Calculations with PBEsol in VASP 6.6.1 provide the Grüneisen parameter, lattice parameter a and bulk modulus of the 17 crystals of space group I-4 that contain oxygen gathered in the table below.

| crystal | Grüneisen parameter at 300 K | a (Å) | bulk modulus (GPa) |
|---|---|---|---|
| BaMo2PbO8 | 1.59 | 5.5086 | 69.11 |
| WMoPb2O8 | 1.50 | 5.4471 | 74.59 |
| BaW2PbO8 | 1.45 | 5.5565 | 68.54 |
| SrMo2PbO8 | 1.37 | 5.4115 | 73.35 |
| CaMo2PbO8 | 1.37 | 5.3277 | 77.28 |
| SrW2PbO8 | 1.25 | 5.4437 | 73.21 |
| BaSrMo2O8 | 1.24 | 5.4888 | 67.16 |
| Sr2WMoO8 | 1.17 | 5.4047 | 71.86 |
| Ca2WMoO8 | 1.16 | 5.2227 | 81.95 |
| SrCaW2O8 | 1.14 | 5.3315 | 75.97 |
| BNO4 | 0.78 | 4.0133 | 121.02 |
| BeSO4 | 0.63 | 4.5339 | 31.70 |
| BPO4 | 0.55 | 4.3849 | 56.16 |
| BAsO4 | 0.44 | 4.5232 | 51.93 |
| SiGeO4 | 0.25 | 4.9917 | 26.06 |
| ZnSO4 | 0.21 | 4.9269 | 19.08 |
| SnSiO4 | 0.10 | 5.2599 | 19.12 |

The lattice parameter a broadly follows the Grüneisen parameter, so that crystals whose Grüneisen parameter is larger tend to have a lattice parameter a that is larger too. A departure from this tendency is seen for BNO4 and SnSiO4. Of the two, BNO4 has the larger Grüneisen parameter, 0.78 compared with 0.10, whereas its lattice parameter a, 4.0133 Å, is smaller than the 5.2599 Å of SnSiO4. The largest Grüneisen parameter in the table belongs to BaMo2PbO8 and the smallest to SnSiO4, the two values being 1.59 and 0.10. Among the 6 crystals that contain lead, the Grüneisen parameter is 1.42 on average, while the remaining crystals give a mean of 0.70.